**Films with (0001) faces: work function, surface energy and density of states near the Fermi level**

The table lists work function, surface energy and density of states near the Fermi level for 13 films with (0001) faces, calculated with PBE in GPAW.

| crystal | crystal structure | film | work function (eV) | surface energy (J/m²) | DOS within 0.2 eV of the Fermi level (states/eV per atom) |
|---|---|---|---|---|---|
| Tl(0001) | hcp | 5.6 Å | 3.683 | 0.3 | 0.9 |
| Ag(0001) | P6_3/mmc | 7.3 Å | 4.457 | 0.7 | 0.3 |
| Mg3Au(0001) | P-3c1 | 8.6 Å | 3.305 | 0.8 | 0.3 |
| ZnPd3(0001) | P6_3/mmc | 9.0 Å | 4.863 | 1.2 | 1.0 |
| Cu(0001) | hcp | 10.6 Å | 4.741 | 1.2 | 0.4 |
| Pd(0001) | hcp | 18.5 Å | 5.293 | 1.3 | 2.4 |
| GaRu3(0001) | P6_3/mmc | 6.5 Å | 4.739 | 1.6 | 1.2 |
| Li3Ga2(0001) | R-3m | 9.2 Å | 4.186 | 1.6 | 0.5 |
| NbC(0001) | P6_3/mmc | 8.9 Å | 3.655 | 1.8 | 0.4 |
| Mn3Ge(0001) | P6_3/mmc | 8.3 Å | 4.567 | 1.9 | 1.2 |
| Co3Ir(0001) | P6_3/mmc | 4.1 Å | 5.112 | 2.1 | 1.0 |
| NbSi2(0001) | P6_422 | 11.0 Å | 4.070 | 2.3 | 0.8 |
| Ru(0001) | hcp | 10.7 Å | 4.917 | 2.6 | 1.2 |

On the whole, density of states near the Fermi level and work function rise together in this table: where the density of states near the Fermi level is higher, the work function is mostly larger too. A departure from this pattern is seen for Tl(0001) and Cu(0001). Their densities of states near the Fermi level are 0.9 states/eV per atom and 0.4 states/eV per atom, so Tl(0001) has the higher density of states near the Fermi level, but the work functions are 3.683 eV and 4.741 eV, so the work function of Tl(0001) is smaller.